The longitudinal speed of sound and lattice parameter a of 7 crystals with the rock-salt structure were calculated with PBE+D3(BJ) in VASP and are listed below.

\begin{tabular}{lrr}
\hline
crystal & longitudinal speed of sound (km/s) & a (Å) \\
\hline
InSe & 3.4 & 5.841 \\
CdSe & 4.0 & 5.660 \\
ZnSe & 4.5 & 5.294 \\
CdS & 4.7 & 5.428 \\
CdO & 5.0 & 4.742 \\
InN & 6.1 & 4.670 \\
ZnO & 6.3 & 4.302 \\
\hline
\end{tabular}

The longitudinal speed of sound is highest for ZnO (6.3 km/s) and lowest for InSe (3.4 km/s). In most cases, the crystal with the larger lattice parameter a has the lower longitudinal speed of sound. This does not hold for CdS and ZnSe. The lattice parameter a of CdS, 5.428 Å, exceeds the 5.294 Å of ZnSe, but the longitudinal speed of sound of CdS is higher: 4.7 km/s against 4.5 km/s.